### Calculated mean nearest-neighbour distance and density of crystals that contain hafnium

Calculated values of the mean nearest-neighbour distance and density are given below for 13 crystals that contain hafnium. They were obtained with MS2, using VASP 6.6.1. The mean atomic mass is listed for reference. It was not computed. It is fixed by the formula.

| crystal | structure | mean nearest-neighbour distance (Å) | density (g/cm³) | mean atomic mass (u) |
|---|---|---|---|---|
| HfSiO4 | I4_1/amd | 1.704 | 7.03 | 45 |
| Hf3Si3N8 | R3 | 1.796 | 7.57 | 52 |
| HfTiO4 | P-42_1m | 1.981 | 7.05 | 48 |
| MgHfO3 | P4mm | 2.001 | 6.18 | 50 |
| Sr2HfPbO6 | C2/m | 2.161 | 7.69 | 66 |
| HfC | P6_3mc | 2.161 | 11.17 | 95 |
| HfC | zinc blende | 2.166 | 10.11 | 95 |
| SrHf2SnO6 | P4/mmm | 2.216 | 7.95 | 66 |
| HfNbCN | P4/mmm | 2.241 | 10.83 | 74 |
| Hf2TaC3 | P-3m1 | 2.264 | 13.48 | 96 |
| Hf2CN | P4/mmm | 2.272 | 13.47 | 96 |
| Hf4BC3 | Pm-3m | 2.327 | 12.54 | 95 |
| HfTa | Cmmm | 2.913 | 15.58 | 180 |

Which crystal has the highest density? It is HfTa, at 15.58 g/cm³. The lowest belongs to MgHfO3, at 6.18 g/cm³. Now compare mean atomic mass and density. Crystals with a higher mean atomic mass mostly have a higher density as well. This is a tendency, not a strict rule. Not every pair follows the trend. For MgHfO3 the mean atomic mass is 50 u and the density is 6.18 g/cm³. For HfSiO4 they are 45 u and 7.03 g/cm³. So MgHfO3 has the higher mean atomic mass, but its density is lower. Why is MgHfO3 the less dense one? Its atoms are heavier, so mass does not explain it. The volume does. Each atom of MgHfO3 occupies 13.5 Å³, against 10.7 Å³ in HfSiO4.